Computed longitudinal speed of sound, Poisson's ratio, density and Young's modulus for a set of crystals that contain barium

Calculated values of longitudinal speed of sound, Poisson's ratio, density and Young's modulus are reported here for 17 crystals that contain barium. They were obtained with SevenNet at the SevenNet-l3i5 level.

| crystal | structure | longitudinal speed of sound (km/s) | Poisson's ratio | density (g/cm³) | Young's modulus (GPa) |
|---|---|---|---|---|---|
| BaNa2CdSb2 | Pmc2_1 | 2.7 | 0.3593 | 4.7 | 19.6 |
| BaPbSO5 | Cm | 3.1 | 0.3308 | 5.3 | 33.4 |
| Ba8S7O | P-3m1 | 3.9 | 0.3187 | 4.4 | 46.5 |
| Ba3CdP2O | P4/mmm | 3.3 | 0.3127 | 4.4 | 34.5 |
| BaSrNb2O6 | Fm-3m | 6.7 | 0.3086 | 6.0 | 194.1 |
| BaSrHgP2 | Cmc2_1 | 3.4 | 0.2859 | 5.6 | 49.7 |
| Ba2VInO6 | Fm-3m | 6.0 | 0.2848 | 6.4 | 177.0 |
| Ba2ScSnO6 | Fm-3m | 6.1 | 0.2821 | 6.0 | 170.7 |
| BaSrCdP2 | Cmc2_1 | 3.9 | 0.2816 | 4.6 | 53.1 |
| BaSrZr2O6 | Pmm2 | 6.6 | 0.2772 | 5.5 | 188.0 |
| BaHf2PbO6 | Pmm2 | 5.2 | 0.2742 | 9.0 | 194.3 |
| Ba2TiRuO6 | Fm-3m | 6.5 | 0.2740 | 6.5 | 215.3 |
| Ba2TiCrO6 | P4/mmm | 6.6 | 0.2733 | 6.0 | 206.4 |
| Ba2TaAlO6 | Fm-3m | 6.2 | 0.2678 | 7.3 | 227.9 |
| BaHF | half-Heusler | 4.0 | 0.2597 | 4.3 | 55.1 |
| BaZrO3 | cubic perovskite | 6.7 | 0.2519 | 6.0 | 221.4 |
| BaTaNO2 | P4mm | 5.3 | 0.2360 | 8.4 | 197.3 |

On the whole, the longitudinal speed of sound tends to be higher where the Young's modulus is higher. The trend does not hold for Ba2TaAlO6 and BaSrNb2O6. The Young's modulus is higher for Ba2TaAlO6 (227.9 GPa) than for BaSrNb2O6 (194.1 GPa), but the longitudinal speed of sound of Ba2TaAlO6, 6.2 km/s, is lower than the 6.7 km/s of BaSrNb2O6. The 3 crystals that contain cadmium have a mean longitudinal speed of sound of 3.3 km/s, compared with 5.5 km/s for the remainder. Whether each of these crystals can actually be prepared is not addressed by the calculations, and several exist only as theoretical structures.